### Crystals of two elements: computed mean nearest-neighbour distance and density of states near the Fermi level

For 18 crystals of two elements, the mean nearest-neighbour distance and density of states near the Fermi level were calculated with AM05 using SIESTA 5.4.2. The values are given below.

```
crystal	structure	mean nearest-neighbour distance (Å)	DOS within 0.2 eV of the Fermi level (states/eV per atom)
FeF2	rutile	2.0322	0.80
Ga3Ni2	P-3m1	2.4134	0.27
GaCo	CsCl type	2.4639	0.61
AlNi	CsCl type	2.4785	0.42
AlNi	P4/mmm	2.4826	0.41
PtMo3	Pm-3n	2.5499	1.02
Al2Pt	antifluorite	2.5584	0.39
CoSb	NiAs type	2.5605	0.68
NbW	P4/mmm	2.6720	0.64
Pd2Pt	P-3m1	2.7281	1.91
Nb2W3	Fmmm	2.7387	0.50
CdSe	NiAs type	2.8417	0.05
ScAg	CsCl type	2.9299	0.83
LiMg	CsCl type	2.9632	0.41
Zr3Al	P6_3/mmc	2.9955	0.81
BiSb	zinc blende	3.0756	0.46
ZrHf	WC type	3.1276	0.90
Bi4As	I4/mmm	3.2459	0.63
```

When density of states near the Fermi level is compared with mean nearest-neighbour distance, no clear pattern is found for these crystals. Averaged over the 3 crystals that contain platinum, the density of states near the Fermi level comes to 1.11 states/eV per atom, while the other crystals give a mean of 0.56 states/eV per atom.